For 6 point defects in crystals that contain nickel, the maximum gap near the Fermi level and maximum atomic spin moment were obtained from HSE06 calculations carried out with VASP 6.6.1, and the results are collected in the following table. All calculations start from geometries that had been relaxed with PBEsol.

```
crystal  crystal structure                                             defect  max. gap near the Fermi level (eV)  max. spin moment of an atom (μB)
MgNiO3                 R-3                        O vacancy, cell of 39 atoms                                2.31                              0.82
NiO                   R-3m                          V-doped, cell of 52 atoms                                3.24                              2.58
MnNiCl4                  –                                    16.7% In, sheet                                3.05                              4.55
NiCO3                 R-3c                         Au-doped, cell of 40 atoms                                2.34                              1.74
Mn3NiF8               P2/m  Ni-on-Mn antisite (site 2 of 2), cell of 24 atoms                                4.34                              4.64
GeNi2O4             spinel                         Sb-doped, cell of 28 atoms                                0.98                              1.69
```

Of all the entries, the Ni-on-Mn antisite in Mn3NiF8 shows the largest maximum gap near the Fermi level (4.34 eV) and Sb-doped GeNi2O4 the smallest (0.98 eV). As a rule, those crystals whose maximum gap near the Fermi level is larger also have a maximum atomic spin moment that is larger. Not every pair follows the trend. The O vacancy in MgNiO3, whose maximum gap near the Fermi level is larger than that of Sb-doped GeNi2O4 (2.31 eV versus 0.98 eV), has a maximum atomic spin moment of 0.82 μB, which is smaller than the 1.69 μB found for Sb-doped GeNi2O4.